For 11 crystals that contain selenium, the effective electron mass and formation energy were computed with r2SCAN in GPAW 26.7.0, and the results appear in the table. The mean atomic mass in the table was not a result of the calculations. It followed directly from the chemical formula.

```
crystal	electron mass (mₑ)	mean atomic mass (u)	formation energy (eV/atom)
LiAlSe2 (Pna2_1)	0.28	47.97	-1.26
ZnInAsSe (R3m)	0.06	83.52	-0.58
InAg2BSe4 (I-4)	0.11	82.16	-0.32
SnSeS (I2_12_12_1)	0.31	76.58	-0.42
MnCdSe2 (Cm)	0.17	81.32	-0.84
Zn2SeS (P3m1)	0.16	60.45	-0.92
Zn4Cd4Te5Se3 (Pm)	0.10	99.13	-0.63
Zn3SeS2 (Cm)	0.18	56.54	-0.94
Zn4TeSe2S (Pmm2)	0.14	72.39	-0.80
Zn4CdTe4Se (R3m)	0.13	96.33	-0.59
Mg2Ge2SeC2S (Fmm2)	0.36	41.12	-0.09
```

No crystal in the table exceeded the effective electron mass of Mg2Ge2SeC2S, which came to 0.36 mₑ, and none fell below the 0.06 mₑ of ZnInAsSe. Where the mean atomic mass was higher, the effective electron mass was usually smaller. The tendency did not hold for SnSeS and Zn2SeS. Although SnSeS had the higher mean atomic mass, 76.58 u against 60.45 u, its effective electron mass was larger (0.31 mₑ against 0.16 mₑ). Among the 6 crystals that contain zinc, the effective electron mass averaged 0.13 mₑ, against 0.25 mₑ among the rest.